Minimum optical phonon frequency, mean nearest-neighbour distance, maximum zone-centre phonon frequency without LO shift and band gap of crystals that contain aluminium from calculation

For 8 crystals that contain aluminium, we calculated the minimum optical phonon frequency, mean nearest-neighbour distance, maximum zone-centre phonon frequency without LO shift and band gap with r2SCAN, using the unnamed plane-wave code. The results are given below.

| crystal | min. optical phonon at Γ (cm⁻¹) | mean nearest-neighbour distance (Å) | max. phonon at Γ, no LO shift (cm⁻¹) | band gap (eV) |
|---|---|---|---|---|
| ScAlN2 (P-6m2) | -136.20 | 2.03 | 674.47 | 2.2 |
| Sc2AlN3 (C2/c) | 20.38 | 2.13 | 698.94 | 0.9 |
| Al2CuAgTe4 (I-4) | 44.63 | 2.63 | 319.63 | 1.6 |
| La2AlInO6 (R-3) | 46.98 | 2.03 | 705.09 | 4.9 |
| AlIn3P4 (P-43m) | 70.09 | 2.45 | 393.90 | 1.7 |
| TiAlWC (P6_3mc) | 71.60 | 2.27 | 685.08 | 0.0 |
| Al7Ni (I4/mmm) | 91.81 | 2.69 | 378.21 | 0.0 |
| LuAl2 (cubic Laves) | 115.88 | 2.88 | 431.29 | 0.0 |

The maximum zone-centre phonon frequency without LO shift mostly decreases as the mean nearest-neighbour distance increases. Compared with Al2CuAgTe4, LuAl2 has a larger mean nearest-neighbour distance (2.88 Å against 2.63 Å) but a higher maximum zone-centre phonon frequency without LO shift (431.29 cm⁻¹ against 319.63 cm⁻¹), contrary to the trend. The maximum zone-centre phonon frequency without LO shift is highest for La2AlInO6 (705.09 cm⁻¹) and lowest for Al2CuAgTe4 (319.63 cm⁻¹). In the table, imaginary phonon frequencies are listed as negative values. Their presence shows that the structure is unstable in the given form.